For 10 crystals of four elements, the minimum direct gaps were calculated with HSE06 using VASP, and the values are given below. All calculations were performed on structures previously relaxed with PBEsol. The values of mean atomic mass were obtained from the formula, not from the calculations.

| crystal | structure | mean atomic mass (u) | minimum direct gap (eV) |
|---|---|---|---|
| NaLaHf2O6 | Amm2 | 61.49 | 5.57 |
| BaCaHf2O6 | Pm | 63.04 | 5.43 |
| Cs2TiAg2Te4 | P4_2/mcm | 115.54 | 2.00 |
| Ba2LaTaO6 | Fm-3m | 69.05 | 4.99 |
| Cs2GaAgF6 | Fm-3m | 55.74 | 4.73 |
| Al3B2As3P2 | Imm2 | 38.93 | 1.12 |
| CsGeI2Cl | Pmmm | 98.96 | 2.60 |
| Rb4TiPtCl12 | P-3m1 | 56.12 | 3.28 |
| Ba2TiPbO6 | Amm2 | 62.57 | 2.37 |
| AlInBAs3 | Imm2 | 62.90 | 0.95 |

Of all entries, NaLaHf2O6 has the largest minimum direct gap, at 5.57 eV, while AlInBAs3 has the smallest, at 0.95 eV. Across these crystals, the mean atomic mass gives no clear indication of the minimum direct gap. The mean atomic mass is nearly the same for BaCaHf2O6 (63.04 u) and Ba2TiPbO6 (62.57 u), but the minimum direct gap differs clearly: 5.43 eV against 2.37 eV.